## Calculated maximum atomic spin moment and maximum shift of a host atom of point defects in crystals that contain molybdenum

We compute the maximum atomic spin moment and maximum shift of a host atom of 14 point defects in crystals that contain molybdenum with PBE, using the unnamed plane-wave code, and collect the results in the table below.

<table>
<tr><th>crystal</th><th>crystal structure</th><th>defect</th><th>max. spin moment of an atom (μB)</th><th>max. shift of a host atom (Å)</th></tr>
<tr><td>FeCo2MoP2</td><td>P-62m</td><td>N interstitial, cell of 37 atoms</td><td>1.784</td><td>0.9</td></tr>
<tr><td>IrMo3O8</td><td>R-3</td><td>O interstitial, cell of 25 atoms</td><td>0.864</td><td>0.9</td></tr>
<tr><td>CsInWMoO8</td><td>P3m1</td><td>Cs interstitial, cell of 37 atoms</td><td>0.135</td><td>0.8</td></tr>
<tr><td>Cs2MoCl6</td><td>Fm-3m</td><td>Mo vacancy, cell of 35 atoms</td><td>0.602</td><td>0.7</td></tr>
<tr><td>CrMoCN</td><td>Pmm2</td><td>O interstitial, cell of 33 atoms</td><td>0.148</td><td>0.6</td></tr>
<tr><td>TiCrMo2B4</td><td>Amm2</td><td>N interstitial, cell of 25 atoms</td><td>0.372</td><td>0.5</td></tr>
<tr><td>FeAgMo2O8</td><td>P2</td><td>Cu interstitial, cell of 25 atoms</td><td>3.440</td><td>0.3</td></tr>
<tr><td>SrMoO4</td><td>I4_1/a</td><td>Sr vacancy, cell of 23 atoms</td><td>0.357</td><td>0.3</td></tr>
<tr><td>Fe3Mo3N</td><td>Fd-3m</td><td>Mo interstitial, cell of 29 atoms</td><td>1.497</td><td>0.3</td></tr>
<tr><td>Ba2CaMoO6</td><td>I4/m</td><td>Mo vacancy, cell of 39 atoms</td><td>0.888</td><td>0.2</td></tr>
<tr><td>Ba2Sr2RuMoO8</td><td>Amm2</td><td>Ba vacancy (site 1 of 2), cell of 27 atoms</td><td>0.655</td><td>0.2</td></tr>
<tr><td>VMoN2</td><td>P6_3/mmc</td><td>V vacancy, cell of 31 atoms</td><td>0.404</td><td>0.1</td></tr>
<tr><td>Al2Fe3Mo3C2</td><td>P-4m2</td><td>Mo-on-Fe antisite (10-fold site), cell of 30 atoms</td><td>1.734</td><td>0.1</td></tr>
<tr><td>Li2CuWMoO8</td><td>P1</td><td>Cu-on-Li antisite (site 2 of 2), cell of 26 atoms</td><td>0.455</td><td>0.1</td></tr>
</table>

No systematic connection between maximum shift of a host atom and maximum atomic spin moment appears in these data. Averaged over the 4 crystals that contain iron, the maximum atomic spin moment is 2.114 μB. The other crystals give a mean of 0.488 μB. The Cu interstitial in FeAgMo2O8 has the largest maximum atomic spin moment in the table (3.440 μB), and the Cs interstitial in CsInWMoO8 has the smallest maximum atomic spin moment (0.135 μB).